### Computed surface energy, density of states near the Fermi level and mean nearest-neighbour distance for films with (11-20) faces that contain nitrogen

For 14 films with (11-20) faces that contain nitrogen, the surface energy, density of states near the Fermi level and mean nearest-neighbour distance were calculated with PBE in VASP 6.6.1. The values are collected in the following table.

```
crystal        crystal structure    film  surface energy (J/m²)  DOS within 0.2 eV of the Fermi level (states/eV per atom)  mean nearest-neighbour distance (Å)
WN(11-20)                WC type   4.3 Å                   1.89                                                       0.67                                2.114
HfMoN2(11-20)              P-6m2   7.4 Å                   2.08                                                       0.56                                2.119
NbMoCN(11-20)               P3m1   5.9 Å                   2.26                                                       0.41                                2.068
ZrNbN2(11-20)              P-6m2   9.2 Å                   2.29                                                       0.56                                2.148
HfNbN2(11-20)              P-6m2   9.1 Å                   2.32                                                       0.50                                2.145
HfTaN2(11-20)              P-6m2   7.6 Å                   2.34                                                       0.54                                2.121
VWCN(11-20)                  R3m   4.6 Å                   2.35                                                       0.57                                1.998
ZrHfN2(11-20)              P-6m2   9.5 Å                   2.44                                                       0.51                                2.185
Mo2N(11-20)                 R-3m   5.8 Å                   2.56                                                       0.73                                2.014
VMoN2(11-20)               P-6m2   4.2 Å                   2.59                                                       0.80                                2.005
ZrHfCN(11-20)               P3m1   9.6 Å                   2.73                                                       0.44                                2.195
NbN(11-20)               WC type  14.8 Å                   2.85                                                       0.36                                2.189
Zr4C3N(11-20)               R-3m   8.3 Å                   3.08                                                       0.30                                2.234
Hf4C3N(11-20)               R-3m   8.2 Å                   3.43                                                       0.29                                2.211
```

- A crystal with a larger mean nearest-neighbour distance usually has a lower density of states near the Fermi level, with some exceptions.
- ZrNbN2(11-20) and NbMoCN(11-20) run against this tendency. ZrNbN2(11-20) has the larger mean nearest-neighbour distance of the two (2.148 Å and 2.068 Å), while its density of states near the Fermi level is higher (0.56 states/eV per atom and 0.41 states/eV per atom).
- Among these crystals, VMoN2(11-20) has the highest density of states near the Fermi level, at 0.80 states/eV per atom, and Hf4C3N(11-20) the lowest, at 0.29 states/eV per atom.
- The mean density of states near the Fermi level is 0.40 states/eV per atom among the 5 crystals that contain carbon and 0.58 states/eV per atom among the others.